## Crystals that contain indium: mean nearest-neighbour distance, minimum optical phonon frequency and maximum zone-centre phonon frequency without LO shift

The table below gives the mean nearest-neighbour distance, minimum optical phonon frequency and maximum zone-centre phonon frequency without LO shift of 18 crystals that contain indium, calculated with SevenNet-l3i5 in SevenNet 0.13.0.

```
crystal	structure	mean nearest-neighbour distance (Å)	min. optical phonon at Γ (cm⁻¹)	max. phonon at Γ, no LO shift (cm⁻¹)
In3Ag2AuSn2	Pm	2.85	30	136
Ga2In3Sb5	C2	2.75	44	181
Zr6In2Ni	P-62m	2.86	58	204
GaInAs2	P-4m2	2.56	69	218
AlGa4InSb6	P3m1	2.71	23	259
AlGaIn2Sb4	P-4m2	2.75	34	270
Sc2GaInSe6	P-3m1	2.68	-56	271
In5As4P	Cm	2.64	50	303
Ga3In2P5	C2	2.43	83	325
LiInS2	P3m1	2.45	-28	398
AlInO2	R-3m	2.17	-71	568
Sc3In5N8	P222	2.13	90	592
ScIn3O6	Cm	2.09	37	616
AlGaIn3N5	Cm	2.01	95	650
Zn2GaIn3O8	Cm	2.03	74	660
AlInO3	I4/mcm	1.95	-262	852
HfIn2SiO7	Cm	1.85	69	992
InCuC2O6	R-3	1.48	72	1307
```

The mean nearest-neighbour distance ranges from 1.48 Å for InCuC2O6 to 2.86 Å for Zr6In2Ni. Where the mean nearest-neighbour distance is larger, the maximum zone-centre phonon frequency without LO shift is generally lower. Compare AlGaIn2Sb4 with GaInAs2: the mean nearest-neighbour distance is 2.75 Å for AlGaIn2Sb4 and 2.56 Å for GaInAs2, so larger for AlGaIn2Sb4, whereas the maximum zone-centre phonon frequency without LO shift of AlGaIn2Sb4, 270 cm⁻¹, is higher than that of GaInAs2, 218 cm⁻¹.

By convention, the phonon frequencies tabulated here are given as negative where they are imaginary. A structure with such a frequency is not stable in this form.